For 12 crystals of space group P4/mmm that contain oxygen, the band gaps were calculated with AM05 using Quantum ESPRESSO. The results are tabulated below. Structure relaxation had been done earlier with PBEsol. The mean atomic mass column followed directly from each formula and was not calculated.

\begin{tabular}{lrr}
\hline
crystal & band gap (eV) & mean atomic mass (u) \\
\hline
TiSnPb2O6 & 1.863 & 67.70 \\
CdCoO2 & 0.000 & 50.84 \\
NbO2F & 0.973 & 35.98 \\
BaSrHf2O6 & 3.704 & 67.79 \\
KLaRu2O6 & 0.000 & 47.61 \\
La2ScAlO6 & 2.864 & 44.58 \\
BaSr2Ti3O9 & 1.830 & 40.01 \\
La2NiGeO6 & 0.000 & 50.51 \\
TaNbO4F2 & 1.228 & 46.98 \\
Ba2TiSnO6 & 1.891 & 53.72 \\
La2TiCoO6 & 0.000 & 48.06 \\
La2TiNiO6 & 0.000 & 48.04 \\
\hline
\end{tabular}

No clear relation between the mean atomic mass and the band gap appeared in this table.